The table below lists the maximum gap near the Fermi level and maximum atomic spin moment of 7 indium-doped crystals that contain oxygen, all calculated with PBEsol in VASP.

```
crystal    crystal structure                      defect  max. gap near the Fermi level (eV)  max. spin moment of an atom (μB)
BiFeO3                   R3c  In-doped, cell of 40 atoms                                0.85                               3.7
LiNbO3                   R3c  In-doped, cell of 40 atoms                                3.15                               0.3
BaZrB2O6                 R-3  In-doped, cell of 40 atoms                                4.25                               0.1
Sr2NiMoO6               I4/m  In-doped, cell of 40 atoms                                0.46                               1.4
La2Ti2O7              Cmc2_1  In-doped, cell of 44 atoms                                2.46                               0.4
GeO2                  P3_121  In-doped, cell of 27 atoms                                2.90                               0.2
CeZr3O8                 Amm2  In-doped, cell of 24 atoms                                1.81                               0.2
```

In most cases, the crystal with the larger maximum gap near the Fermi level has the smaller maximum atomic spin moment. The tendency does not hold for In-doped LiNbO3 and In-doped CeZr3O8. The maximum gap near the Fermi level of In-doped LiNbO3 is larger, 3.15 eV against 1.81 eV, but its maximum atomic spin moment, 0.3 μB, is larger than that of In-doped CeZr3O8, 0.2 μB.